**Calculated maximum atomic spin moments for crystals of space group Fmm2 that contain sulfur**

Below you'll find the maximum atomic spin moments of 6 crystals of space group Fmm2 that contain sulfur. Everything was calculated in VASP at the PBEsol level. The mean atomic mass is fixed by the formula alone and isn't an output of the calculations.

```json
[
  {"crystal": "MnIn2AgSe2S2", "mean atomic mass (u)": 76.81, "max. spin moment of an atom (μB)": 3.887},
  {"crystal": "FeAg2SnS4", "mean atomic mass (u)": 64.82, "max. spin moment of an atom (μB)": 3.042},
  {"crystal": "FeCu2SnS4", "mean atomic mass (u)": 53.74, "max. spin moment of an atom (μB)": 2.969},
  {"crystal": "MnCu2PtS4", "mean atomic mass (u)": 63.17, "max. spin moment of an atom (μB)": 2.068},
  {"crystal": "CoCu2SnS4", "mean atomic mass (u)": 54.12, "max. spin moment of an atom (μB)": 1.844},
  {"crystal": "Li2VS2", "mean atomic mass (u)": 25.79, "max. spin moment of an atom (μB)": 1.507}
]
```

Roughly speaking, crystals with a higher mean atomic mass tend to have a larger maximum atomic spin moment too. It doesn't hold for MnCu2PtS4 compared with FeCu2SnS4. Its mean atomic mass is higher (63.17 u against 53.74 u), yet its maximum atomic spin moment, at 2.068 μB, is smaller than that of FeCu2SnS4, at 2.969 μB. The range of maximum atomic spin moment runs from 1.507 μB for Li2VS2 up to 3.887 μB for MnIn2AgSe2S2.